Using BLYP in VASP 6.6.1, we computed the effective electron mass, density and band gap of 10 crystals that contain oxygen. The table summarizes what came out. The mean atomic mass in the table is not a calculated result. It follows directly from the formula. Expect band gaps from BLYP to be smaller than measured values in most cases.

\begin{tabular}{lrrrrr}
\hline
crystal & structure & electron mass (mₑ) & density (g/cm³) & band gap (eV) & mean atomic mass (u) \\
\hline
HfGeO4 & Cmmm & 0.315 & 7.50 & 1.4 & 52.52 \\
Al3InO6 & R3 & 0.357 & 4.86 & 3.4 & 29.18 \\
ScAl3O6 & R3 & 2.977 & 3.80 & 5.0 & 22.19 \\
BaSrZr2O6 & P4/mmm & 0.538 & 5.47 & 3.2 & 50.34 \\
ScAlO3 & Cc & 0.674 & 2.63 & 4.1 & 23.99 \\
SnPbO3 & cubic perovskite & 0.203 & 8.57 & 0.6 & 74.78 \\
Si3SnO8 & Immm & 0.328 & 4.86 & 3.0 & 27.58 \\
YAlO3 & Cc & 0.514 & 3.48 & 3.8 & 32.78 \\
Al3BiO6 & R3 & 0.669 & 6.04 & 2.8 & 38.59 \\
SrCaZr2O6 & P4/mmm & 0.542 & 4.58 & 3.3 & 40.61 \\
\hline
\end{tabular}

The highest density in the table belongs to SnPbO3, and the lowest density belongs to ScAlO3. In most rows, a higher density is paired with a smaller band gap. Treat this as a tendency, not a rule. A counterexample: Al3InO6 (density 4.86 g/cm³, band gap 3.4 eV) and SrCaZr2O6 (density 4.58 g/cm³, band gap 3.3 eV). The density of Al3InO6 is higher, yet its band gap is larger. The mean density is 4.16 g/cm³ among the 5 crystals that contain aluminium and 6.20 g/cm³ among those that do not.